This data set lists the density of states near the Fermi level and volume per atom of 10 crystals of space group R-3m, all calculated with r2SCAN in the unnamed plane-wave code.

| crystal | DOS within 0.2 eV of the Fermi level (states/eV per atom) | volume per atom (Å³) |
|---|---|---|
| CdGeN2 | 0.139 | 16.287 |
| AlCd | 0.343 | 19.387 |
| Zr4C3O | 0.323 | 12.919 |
| Hf3Sb2 | 0.712 | 24.088 |
| InCu | 0.396 | 17.813 |
| Cd2SbCl | 0.230 | 26.783 |
| Nb2V3Mo | 0.705 | 15.595 |
| Zr5Al2C3 | 0.271 | 16.558 |
| Pt | 1.712 | 15.357 |
| AgPt | 0.374 | 16.018 |

There is no clear connection between the volume per atom and the density of states near the Fermi level among these crystals.